Here 13 crystals of two elements are set out with their formation energy and volume per atom. None of these figures is measured: each was computed with SCAN in VASP.

\begin{tabular}{lrr}
\hline
crystal & formation energy (eV/atom) & volume per atom (Å³) \\
\hline
B2O3 (P3\_121) & -2.618 & 9.01 \\
TiO2 (P4\_2/nmc) & -3.274 & 9.77 \\
NbC (rock salt) & -0.555 & 11.19 \\
IrRu (R-3m) & -0.043 & 13.37 \\
Zr3C2 (R3m) & -0.860 & 15.75 \\
AlP (rock salt) & -0.387 & 15.93 \\
Ta3Au (Pm-3n) & -0.173 & 17.17 \\
Al2In (CdI2 type) & 0.136 & 19.44 \\
TaAs (P6\_3/mmc) & 0.113 & 21.10 \\
AgPb (P4/mmm) & 0.111 & 23.41 \\
Ge9Pb (Imm2) & 0.067 & 24.51 \\
PtTe (P4\_2/mmc) & -0.398 & 25.65 \\
Li3La (Cu3Au type) & 0.265 & 27.82 \\
\hline
\end{tabular}

The largest volume per atom in the table belongs to Li3La, at 27.82 Å³, and the smallest to B2O3, at 9.01 Å³. As a general tendency, where the formation energy is higher, the volume per atom is larger too. This does not hold for every pair. Although the formation energy of Al2In (0.136 eV/atom) is higher than that of PtTe (-0.398 eV/atom), the volume per atom of Al2In is smaller: 19.44 Å³ against 25.65 Å³.